# Computed densities of states near the Fermi level of some crystals that contain silicon

The table collects calculated densities of states near the Fermi level for 6 crystals that contain silicon. The method was PBEsol, and the program SIESTA. Before these calculations, the structures were relaxed with r2SCAN. The column for mean atomic mass is included for comparison. It is fixed by the formula rather than obtained from the calculations.

```
crystal            mean atomic mass (u)  DOS within 0.2 eV of the Fermi level (states/eV per atom)
Pt6Si2Ge (P-6)                    144.4                                                       0.21
Hf5Si4N (R-3m)                    101.9                                                       0.43
ZrHfTa2Si4 (Pmm2)                  93.0                                                       0.45
HfTi2TaSi4 (Pmmm)                  70.9                                                       0.59
HfTiSi3Ge (C2)                     63.9                                                       0.35
Cr3Si (Pm-3n)                      46.0                                                       0.68
```

No crystal in the table exceeds Cr3Si in density of states near the Fermi level, which reaches 0.68 states/eV per atom there, and none falls below Pt6Si2Ge, at 0.21 states/eV per atom. There is a tendency for density of states near the Fermi level and mean atomic mass to run in opposite directions: a higher density of states near the Fermi level generally comes with a lower mean atomic mass. Not every pair fits, however. For ZrHfTa2Si4 and HfTiSi3Ge the density of states near the Fermi level is 0.45 states/eV per atom and 0.35 states/eV per atom, and the mean atomic mass is 93.0 u and 63.9 u, so the higher density of states near the Fermi level here goes with the higher mean atomic mass.